Below are 6 crystals that contain tantalum. Their minimum direct gap and effective electron mass come from calculations with optB88-vdW in CP2K 2026.2. The structures used here come from an earlier relaxation with PBEsol. Unlike the other columns, the mean atomic mass is not calculated. It is taken from the formula.

```
crystal,mean atomic mass (u),minimum direct gap (eV),electron mass (mₑ)
Ta2O5 (Pmm2),63.1,2.73,0.589
TaNbAg2O6 (R-3),58.6,1.50,0.461
TaCuS3 (Pnma),68.1,0.42,0.826
Y3TaO7 (C222_1),50.9,3.85,1.151
TaNbO5 (P2_1/m),50.6,2.78,0.588
LaTa2AgO7 (I-4m2),65.5,1.32,0.505
```

In the table, the minimum direct gap ranges from 0.42 eV for TaCuS3 to 3.85 eV for Y3TaO7. So Y3TaO7 has the largest minimum direct gap and TaCuS3 the smallest minimum direct gap. Crystals with a larger minimum direct gap mostly have a lower mean atomic mass. This is a trend, not a strict rule. An exception is Ta2O5. Its minimum direct gap is larger than that of TaNbAg2O6, at 2.73 eV against 1.50 eV. Its mean atomic mass is higher, though, at 63.1 u against 58.6 u.